**Crystals of space group C222_1 and their calculated band gap and formation energy**

Below are the band gap and formation energy of 7 crystals of space group C222_1. They were calculated with PBE. The program was CP2K. Unlike the other columns, the mean atomic mass does not come from the calculations. It is read off the formula.

| crystal | band gap (eV) | formation energy (eV/atom) | mean atomic mass (u) |
|---|---|---|---|
| AlGaBSb3 | 0.5 | 0.11 | 79 |
| AlGaBAs3 | 1.1 | −0.17 | 55 |
| SiPbO4 | 1.6 | −1.69 | 50 |
| HfSiO4 | 4.7 | −3.10 | 45 |
| Ti3MoN2 | 0.0 | −1.08 | 45 |
| AlGaBP3 | 1.2 | −0.37 | 33 |
| ZrSiO4 | 4.7 | −3.00 | 31 |

Take AlGaBP3 1.2 eV, AlGaBAs3 1.1 eV, AlGaBSb3 0.5 eV. These crystals differ in one element only, which moves down its group. The band gap falls every time. As a rule, a higher formation energy goes with a smaller band gap in this table. Compare AlGaBAs3 with Ti3MoN2. The formation energy is higher for AlGaBAs3 (−0.17 eV/atom against −1.08 eV/atom). The band gap is larger for AlGaBAs3 (1.1 eV against 0.0 eV). This runs against the tendency. Consider the 3 crystals that contain oxygen. Their band gap has a mean of 3.7 eV. The other crystals have a mean band gap of 0.7 eV.